For 13 crystals that contain silver I have put together the density of states near the Fermi level, Fermi velocity and density below. None of these numbers are measured. They come from PBEsol calculations run in ABINIT. Only the mean atomic mass is not a calculated value here. It is taken from the formula of each crystal.

| crystal | DOS within 0.2 eV of the Fermi level (states/eV per atom) | mean Fermi velocity (×10⁵ m/s) | density (g/cm³) | mean atomic mass (u) |
|---|---|---|---|---|
| TiAgPt2 (P-6m2) | 0.80 | 4.45 | 14.7 | 136.47 |
| MgAgAuSn (F-43m) | 0.31 | 8.88 | 9.8 | 111.96 |
| AlAgPtRu (F-43m) | 0.93 | 3.33 | 12.3 | 107.75 |
| YAg (CsCl type) | 0.64 | 5.53 | 7.1 | 98.39 |
| Nb2Ag (Fmmm) | 0.67 | 4.65 | 9.5 | 97.89 |
| TiAg (CsCl type) | 0.94 | 2.83 | 7.6 | 77.87 |
| AlCuAgPd (F-43m) | 0.32 | 10.80 | 9.0 | 76.20 |
| TiGa2Ag (P-6m2) | 0.54 | 3.72 | 7.7 | 73.80 |
| AlAg (CsCl type) | 0.45 | 8.60 | 6.9 | 67.43 |
| MgAg (CsCl type) | 0.28 | 12.71 | 6.2 | 66.09 |
| AgO (P4_2/mmc) | 0.44 | 3.62 | 7.2 | 61.93 |
| LiAg (WC type) | 0.33 | 9.81 | 6.0 | 57.41 |
| LiAg (CsCl type) | 0.29 | 9.09 | 6.3 | 57.41 |

On the whole, the mean atomic mass goes up with the density: where the density is higher, the mean atomic mass is mostly higher too. Compare AlCuAgPd with YAg: the density is 9.0 g/cm³ for AlCuAgPd and 7.1 g/cm³ for YAg, so AlCuAgPd has the higher density. Even so, its mean atomic mass of 76.20 u is lower than the 98.39 u of YAg. YAg is less dense than AlCuAgPd even with its heavier atoms. The whole explanation is volume: YAg has 22.988 Å³ per atom, AlCuAgPd has 14.092 Å³. Density being mean atomic mass over volume per atom, the larger volume decides it. A similar density does not guarantee a similar mean atomic mass. YAg and AgO sit at 7.1 g/cm³ and 7.2 g/cm³, yet their mean atomic mass values are 98.39 u and 61.93 u.